I ran PBEsol calculations in VASP 6.6.1 for 9 crystals that contain sulfur, and the table gives their volume per atom, band gap and density.

```
crystal,structure,volume per atom (Å³),band gap (eV),density (g/cm³)
Mg2SeS,Pmmn,18.8,1.9,3.531
Sn4TeS7,R3m,24.3,0.2,4.704
CsS3Br,R3m,32.8,1.4,3.133
ScInS2,R3m,21.6,0.0,4.303
FeReS4,P2/m,14.4,0.0,7.133
Tl2Ni3S2,R-3m,16.6,0.0,9.277
Ti2RuSeS2,C2,15.0,0.0,6.290
LaLuS3,C2/m,23.7,1.7,5.750
Cd5TeS4,R-3m,21.1,0.0,6.430
```

The density and the volume per atom tend to move in opposite directions in this set. LaLuS3 does not follow this: its density is higher than that of Mg2SeS (5.750 g/cm³ against 3.531 g/cm³), yet its volume per atom is larger (23.7 Å³ against 18.8 Å³).

Density is mean atomic mass over volume per atom, so LaLuS3 can be denser than Mg2SeS while taking more room per atom. Its atoms are heavier on average, 82.01 u against 39.91 u. The largest volume per atom in the table belongs to CsS3Br (32.8 Å³), the smallest to FeReS4 (14.4 Å³).